## Calculated electron affinity, band gap and ionisation energy of films with (110) faces

This table gives electron affinity, band gap and ionisation energy for 14 films with (110) faces. The values are not measured. They were calculated with HSE06, using VASP. Before these calculations, the structures had been relaxed with PBE, which is a different method.

```
crystal,crystal structure,film,electron affinity (eV),band gap (eV),ionisation energy (eV)
GaSb(110),zinc blende,6.6 Å,4.245,0.7,5.0
HfC(110),zinc blende,14.3 Å,2.737,0.8,3.6
YScN2(110),P4/mmm,11.8 Å,2.702,1.1,3.8
LiCdAs(110),half-Heusler,6.7 Å,3.515,1.2,4.7
PbSe(110),rock salt,17.6 Å,3.705,1.4,5.1
GaCuSe2(110),I-42d,6.0 Å,4.427,1.6,6.1
GaP(110),zinc blende,11.7 Å,3.893,1.9,5.8
InP(110),–,"8 Å, P at the surface",3.714,1.9,5.6
AlP(110),–,"8 Å, P at the surface",4.106,2.2,6.3
GeSe2(110),I-42d,15.0 Å,4.474,2.3,6.8
GaN(110),zinc blende,6.4 Å,3.883,2.7,6.5
ZnSe(110),–,"12 Å, Se at the surface",3.657,2.7,6.3
SiC(110),zinc blende,"4.6 Å, H-capped",2.160,3.8,5.9
ZrO2(110),I4_1/amd,7.1 Å,2.166,4.8,7.0
```

Of all crystals in the table, ZrO2(110) has the largest band gap and GaSb(110) the smallest. When the crystals are compared by band gap, those with a larger band gap mostly also have a higher ionisation energy. The tendency does not hold for SiC(110) and GeSe2(110). For SiC(110), the band gap is 3.8 eV and the ionisation energy is 5.9 eV. For GeSe2(110), they are 2.3 eV and 6.8 eV. So SiC(110) has the larger band gap but the lower ionisation energy. YScN2(110) and GaSb(110) break the tendency too. The band gap of YScN2(110) is larger, at 1.1 eV compared with 0.7 eV for GaSb(110), but its ionisation energy is lower, at 3.8 eV compared with 5.0 eV.